## Crystals that contain iron: degree of spin polarisation near the Fermi level and Fermi velocity

Calculated with r2SCAN in VASP, the degree of spin polarisation near the Fermi level and Fermi velocity of 10 crystals that contain iron are collected in the table below. Relaxation of the crystal structures had been done beforehand with PBEsol.

```
crystal   structure  degree of spin polarisation (%)  mean Fermi velocity (×10⁵ m/s)
VFeRu2      Heusler                               28                           4.287
Fe2NiPt        Cmmm                               52                           4.904
MnFeNiPd       P4mm                               53                           4.493
MnFeCoNi       P2/m                               54                           2.960
ZnFeO2       P4/mmm                               57                           4.487
FeCoNiPd       Pmm2                               62                           3.372
Fe2NiPd        P3m1                               67                           3.364
FeCo2Pd        Pmmm                               68                           3.209
FeCoNi2       F-43m                               73                           2.854
VAlFeCo       F-43m                               93                           2.119
```

In general, a higher degree of spin polarisation near the Fermi level goes with a lower Fermi velocity in this table. With a degree of spin polarisation near the Fermi level of 53 %, MnFeNiPd exceeds VFeRu2 (28 %) in this respect, yet the Fermi velocity of MnFeNiPd, 4.493 ×10⁵ m/s, is higher than that of VFeRu2, 4.287 ×10⁵ m/s.